What follows is a table of 11 point defects in crystals that contain tungsten with their density of states near the Fermi level and distance to the site's neighbours, each value calculated with PBE in the unnamed code.

```
crystal,crystal structure,defect,DOS within 0.4 eV of the Fermi level (states/eV per atom),mean distance to neighbours (Å)
NbVW2,P2/m,6.25% Re,0.7,2.731
AlWMo2N4,Cm,"C-doped, cell of 24 atoms",0.4,2.076
W2B,I4/mcm,"25% Re, −2% biaxial strain in the (001) plane",0.6,2.744
HfWN2,P-6m2,25% Zr,0.2,2.368
WMo4,C2/m,6.25% Ta,0.6,2.764
CrWSi2Ge2,Amm2,"As-doped, cell of 36 atoms",0.3,2.689
WN,WC type,"Mn-doped, cell of 36 atoms",0.5,2.242
TaWN2,Pmm2,8.33% C,0.4,2.204
TaWMoP3,P3m1,"As-doped, cell of 24 atoms",0.4,2.567
TaNbW2S8,–,"I-doped, sheet, cell of 36 atoms",0.4,2.840
WMoTe4,–,"Ta-doped, sheet, cell of 36 atoms",0.3,2.843
```

In this set of crystals, knowing the distance to the site's neighbours tells you little about the density of states near the Fermi level. The 4 crystals that contain nitrogen have a mean distance to the site's neighbours of 2.223 Å, while the others average 2.740 Å.